### Elastic constant C11, shear modulus, longitudinal speed of sound and formation energy for crystals that contain germanium

Each of the 16 crystals that contain germanium below appears with its elastic constant C11, shear modulus, longitudinal speed of sound and formation energy, computed with PBE in CP2K 2026.2.

```
crystal,C11 (GPa),shear modulus (GPa),longitudinal speed of sound (km/s),formation energy (eV/atom)
TiGeO4 (F-43m),111.52,21.02,7.4,-2.28
TiGeO3 (cubic perovskite),306.32,83.80,7.8,-2.01
GeSnO3 (cubic perovskite),260.47,72.84,6.3,-0.85
ZrGe (rock salt),259.80,46.48,5.1,-0.76
TiNiGe (half-Heusler),236.94,82.29,6.2,-0.68
Ca3GeAs (Pm-3m),76.20,19.07,4.7,-0.54
HfRu2Ge (P4/mmm),327.74,68.94,4.9,-0.52
MgGeN2 (R3m),227.84,65.23,7.1,-0.29
Ge4Se3S (P4/mmm),117.61,44.70,4.8,-0.24
Ge2TeSe (R-3m),107.54,42.77,4.4,-0.16
SiGe9 (R3m),123.92,44.99,5.0,0.01
Si3Ge5 (P-43m),123.39,53.65,5.9,0.04
SiGe4Sn (P3m1),110.97,38.53,4.8,0.07
Si2Ge3Sn (I-4m2),130.16,45.65,5.3,0.08
Ge2PbC3 (P3m1),270.63,100.22,6.0,0.91
GePb2C (P3m1),71.87,19.52,3.1,1.01
```

Among these crystals, the highest longitudinal speed of sound belongs to TiGeO3, at 7.8 km/s, and the lowest to GePb2C, at 3.1 km/s. Where the longitudinal speed of sound is higher, the shear modulus is in most cases higher too. For TiGeO4 and HfRu2Ge, the tendency is reversed. Although TiGeO4 has the higher longitudinal speed of sound (7.4 km/s against 4.9 km/s), its shear modulus of 21.02 GPa is lower than that of HfRu2Ge, 68.94 GPa.